### Films that contain gallium: electron affinity and ionisation energy

This data set holds 9 films that contain gallium with their electron affinity and ionisation energy, all calculated with PBEsol using Quantum ESPRESSO.

```
crystal             crystal structure                    film  electron affinity (eV)  ionisation energy (eV)
MgScGaO4(11-20)                   R3m                   4.9 Å                     2.6                   5.637
KGaF4(100)                      I-4m2                   7.4 Å                     3.6                   8.598
GaInAsP(11-20)                   P3m1                   8.1 Å                     3.8                   5.232
AlGa2InP4(010)                     Cm                   3.9 Å                     3.9                   5.796
Ga3As2P(100)                     Imm2                   7.9 Å                     4.1                   5.078
Sc4Ga3Bi2N9(10-10)                  –  8 Å, Bi at the surface                     4.1                   4.226
GaP(110)                  zinc blende                  17.3 Å                     4.3                   5.294
Ga3AsPN(010)                       Cm                   5.5 Å                     4.7                   5.293
La3Ga3S2O7(100)                     –   8 Å, S at the surface                     4.7                   6.495
```

Knowing the electron affinity of a crystal here gave no clear indication of its ionisation energy.